Calculated volume per atom, density of states near the Fermi level and density of crystals that contain bismuth

The table holds volume per atom, density of states near the Fermi level and density for 14 crystals that contain bismuth. The values come from PBE calculations run in GPAW. No calculation lies behind the mean atomic mass. The formula fixes it.

```
crystal,structure,volume per atom (Å³),mean atomic mass (u),DOS within 0.2 eV of the Fermi level (states/eV per atom),density (g/cm³)
Sc2TaBiN4,P-6m2,12.298,66.98,0.273,9.04
Mg3Bi,Cu3Au type,24.494,70.47,0.388,4.78
Ba2TaBiO6,P4/mmm,16.292,76.06,0.091,7.75
Mg2Bi,I4/mmm,25.945,85.86,0.444,5.50
Ca4Cu2PbBi,R-3m,26.773,87.95,0.285,5.45
Ga2In2BiAs3,P3m1,28.946,100.35,0.117,5.76
Ni3SnBi,P-6m2,16.713,100.75,0.614,10.01
In2Ag3Bi2,C2/m,24.576,138.74,0.395,9.37
Ag3Bi2,P-3m1,24.943,148.31,0.436,9.87
In5Bi3,R3m,30.569,150.13,0.492,8.15
GaInBi2,R-3m,29.113,150.63,0.631,8.59
NaBi3,Cu3Au type,30.580,162.48,0.597,8.82
SnBi,R-3m,30.112,163.84,0.605,9.04
LaBi3,Cu3Au type,31.709,191.46,0.585,10.03
```

The highest density of states near the Fermi level in the table belongs to GaInBi2 (0.631 states/eV per atom), the lowest to Ba2TaBiO6 (0.091 states/eV per atom). Mean atomic mass and density of states near the Fermi level tend to rise together in this table. Ga2In2BiAs3 goes against this: its mean atomic mass is higher than that of Mg3Bi (100.35 u against 70.47 u), yet its density of states near the Fermi level is lower (0.117 states/eV per atom against 0.388 states/eV per atom). Ga2In2BiAs3 (mean atomic mass 100.35 u) and Ni3SnBi (mean atomic mass 100.75 u) are close in mean atomic mass but differ clearly in density of states near the Fermi level, 0.117 states/eV per atom against 0.614 states/eV per atom.